We calculated formation energy, mean nearest-neighbour distance and density for 20 crystals of space group Pmm2 with PBEsol, running the unnamed code. The values follow.

```
crystal,formation energy (eV/atom),mean nearest-neighbour distance (Å),density (g/cm³)
AlGa3As3P,-0.37,2.42,4.6
Fe3CoNi4Pd4,-0.03,2.55,10.1
RuPbBi2O6,-0.91,2.06,8.4
PtRuW2,-0.13,2.72,18.7
AgPtW2,0.20,2.73,18.1
RuOsB4,-0.28,1.93,10.4
Zr3Ag3Hg2,-0.06,2.90,10.6
Na4Fe4As3P,-0.36,2.47,4.7
ScGeBiTe2S2,-0.57,2.60,5.5
TaNb3C4,-0.58,2.21,9.4
ZnHgSeS,-0.45,2.42,6.6
Ti4TeO7,-2.77,1.95,4.4
SrTaNO2,-2.44,2.12,8.0
Al3SbAsP,-0.34,2.44,3.6
Zn6GeSn,0.14,2.62,7.2
Ta2NbPS10,-0.40,2.28,4.5
Hg4Te3S,-0.14,2.69,7.9
Ba10Al10InPb,-0.34,3.15,4.7
Al3In3Sb5As,-0.11,2.67,5.0
Ag3AuPb3Sb,0.09,2.90,11.0
```

The highest formation energy is that of AgPtW2, at 0.20 eV/atom, and the lowest is that of Ti4TeO7, at -2.77 eV/atom. Broadly, formation energy rises with mean nearest-neighbour distance. The tendency fails for ScGeBiTe2S2 and RuOsB4: mean nearest-neighbour distance 2.60 Å against 1.93 Å, formation energy -0.57 eV/atom against -0.28 eV/atom. The crystal with the larger mean nearest-neighbour distance, ScGeBiTe2S2, has the lower formation energy.